Data set on crystals of space group R3m that contain bromine: formation energy, density and band gap

This section reports the formation energy, density and band gap of 12 crystals of space group R3m that contain bromine. The values were calculated with VASP, using PBEsol.

```
crystal          formation energy (eV/atom)  density (g/cm³)  band gap (eV)
Au2IBr                                0.039             8.20            0.0
ZnCoAsBr                             -0.100             5.94            0.0
NaAsBrN                              -0.244             4.69            1.1
In2Ni3PBr                            -0.281             7.50            0.0
Cu2IBr                               -0.300             5.75            0.6
Ag2IBr                               -0.360             5.62            0.9
Rb2SI3Br3                            -0.891             4.40            0.6
NaAgIBr                              -0.926             5.16            1.8
K2WI3Br3                             -0.964             4.75            0.0
BaSrBrN                              -1.364             5.06            1.5
Cs2SnBr3Cl3                          -1.501             4.07            1.8
Cs3RbLi2In2Br12                      -1.536             4.40            2.2
```

The lowest density was calculated for Cs2SnBr3Cl3, 4.07 g/cm³, whereas Au2IBr reaches the highest density in the set, 8.20 g/cm³. The formation energies roughly follow the densities, with the higher formation energies found mostly among the crystals of higher density. This does not hold for Ag2IBr compared with NaAsBrN. With a higher density, 5.62 g/cm³ versus 4.69 g/cm³, Ag2IBr nonetheless has a lower formation energy, -0.360 eV/atom versus -0.244 eV/atom. A further exception is found for BaSrBrN and Rb2SI3Br3: BaSrBrN has the higher density (5.06 g/cm³ against 4.40 g/cm³), yet its formation energy is lower than that of Rb2SI3Br3 (-1.364 eV/atom against -0.891 eV/atom).